Mean nearest-neighbour distance and formation energy calculated for crystals that contain ruthenium

Using VASP 6.6.1 with PBE, we calculated the mean nearest-neighbour distance and formation energy of 9 crystals that contain ruthenium. The table summarizes the values. The mean atomic mass in the table is not a result of the calculations. It follows directly from the formula.

| crystal | structure | mean nearest-neighbour distance (Å) | mean atomic mass (u) | formation energy (eV/atom) |
|---|---|---|---|---|
| Ag2Ru | antifluorite | 2.698 | 105.6 | 1.05 |
| Co8RhRu | P3m1 | 2.491 | 67.5 | 0.07 |
| RuMo7 | P2/m | 2.707 | 96.6 | 0.06 |
| RuW3N4 | P3m1 | 2.007 | 88.6 | 0.04 |
| Nb3V3Ru2 | R3m | 2.656 | 79.2 | -0.20 |
| CoPtRuSi6 | Cmcm | 2.394 | 58.2 | -0.40 |
| NiRuSiGe | Pm | 2.385 | 65.1 | -0.44 |
| CeFeRuP2 | I-4m2 | 2.459 | 71.8 | -0.98 |
| RuWO4 | Cmmm | 1.977 | 58.2 | -1.52 |

The formation energy ranges from -1.52 eV/atom for RuWO4 to 1.05 eV/atom for Ag2Ru. In most cases, a higher formation energy goes together with a higher mean atomic mass. One exception: Co8RhRu has a higher formation energy than RuW3N4 (0.07 eV/atom against 0.04 eV/atom), while the mean atomic mass of Co8RhRu is lower (67.5 u against 88.6 u). Another exception is CoPtRuSi6 compared with CeFeRuP2. The formation energy of CoPtRuSi6 is higher, at -0.40 eV/atom versus -0.98 eV/atom, but its mean atomic mass (58.2 u) is lower than that of CeFeRuP2 (71.8 u). It should be kept in mind that some of these crystals exist only on paper. Calculations like these cannot show whether they can be made.